Here we have 8 crystals that contain germanium, and the table gives their density of states near the Fermi level, density and mean nearest-neighbour distance as we calculate them with LDA in GPAW 26.7.0. With LDA, volumes tend to come out a little too small, which makes the densities a little too high.

| crystal | structure | DOS within 0.2 eV of the Fermi level (states/eV per atom) | density (g/cm³) | mean nearest-neighbour distance (Å) |
|---|---|---|---|---|
| AlSiGeO6 | P2 | 0.8 | 2.6 | 1.663 |
| Ti4Si3Ge | Cmmm | 0.6 | 5.1 | 2.587 |
| TiNbSiGe | Pm | 0.6 | 6.7 | 2.510 |
| CoSiGe | half-Heusler | 0.4 | 6.7 | 2.345 |
| MgCu2Ge | Heusler | 0.2 | 6.9 | 2.596 |
| ZrGe | rock salt | 0.2 | 7.0 | 2.683 |
| InAuGe | half-Heusler | 0.4 | 10.1 | 2.740 |
| PdRuGe | P4/nmm | 1.2 | 10.6 | 2.431 |

If we compare any two crystals, the one with the higher density of states near the Fermi level most often has the smaller mean nearest-neighbour distance. One exception shows up with Ti4Si3Ge and CoSiGe: Ti4Si3Ge has the higher density of states near the Fermi level (0.6 states/eV per atom against 0.4 states/eV per atom), and still its mean nearest-neighbour distance is larger, 2.587 Å against 2.345 Å.